Below, the table shows the band gap and effective hole mass of 10 crystals that contain silicon, as we calculate them with LDA in SIESTA. The calculations use crystal structures that we relax beforehand with PBEsol. The band gaps here come from LDA, which usually underestimates them relative to measurement.

| crystal | structure | band gap (eV) | hole mass (mₑ) |
|---|---|---|---|
| SiP2O7 | P6_3/m | 6.0 | 1.8 |
| MgSiO3 | C2/m | 4.4 | 2.6 |
| Si3GeO8 | C2/m | 3.7 | 1.3 |
| Si3GeO8 | P2/m | 3.6 | 1.3 |
| ZnSiO3 | Ibam | 3.5 | 1.6 |
| Y3ScSi6N8O6 | Cm | 2.5 | 1.5 |
| SiGe5N8 | R-3m | 2.0 | 0.8 |
| Hf2Si3GeN8 | Cm | 1.8 | 0.9 |
| HfSi3Ge2N8 | Cm | 1.4 | 0.7 |
| Si3SnC4 | Amm2 | 0.8 | 0.5 |

- The band gap and the effective hole mass mostly rise together: a larger band gap usually comes with a larger effective hole mass.
- Si3GeO8 (C2/m) does not follow this trend. Its band gap is larger than that of ZnSiO3 (3.7 eV against 3.5 eV), but its effective hole mass is smaller (1.3 mₑ against 1.6 mₑ).
- Taking the 6 crystals that contain oxygen as one group, we obtain a mean effective hole mass of 1.7 mₑ. The other crystals give 0.7 mₑ.
- The largest effective hole mass we find is that of MgSiO3, 2.6 mₑ, and the smallest effective hole mass is that of Si3SnC4, 0.5 mₑ.